**Substitution energy, density of states near the Fermi level and distance to the site's neighbours of nitrogen-doped crystals**

Listed below are the substitution energy, density of states near the Fermi level and distance to the site's neighbours of 7 nitrogen-doped crystals. The values were calculated with VASP at the PBEsol level.

| crystal | crystal structure | defect | substitution energy (eV) | DOS within 0.4 eV of the Fermi level (states/eV per atom) | mean distance to neighbours (Å) |
|---|---|---|---|---|---|
| HfB2 | P6/mmm | N-doped, +1.6% biaxial strain in the (0001) plane, cell of 24 atoms | 3.320 | 0.200 | 1.880 |
| ZnCuO2 | P3m1 | N-doped, cell of 36 atoms | 2.707 | 0.706 | 1.870 |
| Si7Ge | R-3m | N-doped, +0.8% biaxial strain in the (0001) plane, cell of 32 atoms | 1.415 | 0.442 | 2.235 |
| TiH2 | fluorite | N-doped, cell of 24 atoms | −0.970 | 0.393 | 1.901 |
| NbC | I4/mmm | N-doped, +1.6% biaxial strain in the (001) plane, cell of 32 atoms | −1.356 | 0.366 | 2.305 |
| Hf2HC | R-3m | N-doped, cell of 28 atoms | −1.870 | 0.441 | 2.220 |
| Zr3TaAl2C2 | P3m1 | N-doped, cell of 32 atoms | −2.379 | 0.360 | 2.246 |

In most cases, the distance to the site's neighbours is smaller where the substitution energy is higher. One counterexample is found in N-doped HfB2, whose substitution energy is higher than that of N-doped ZnCuO2 (3.320 eV against 2.707 eV) while its distance to the site's neighbours is larger (1.880 Å against 1.870 Å). The mean distance to the site's neighbours is 2.257 Å for the 3 members that contain carbon and 1.972 Å for the remainder of the set.

The defect energies are calculated for neutral defects, with atoms exchanged with the pure elements.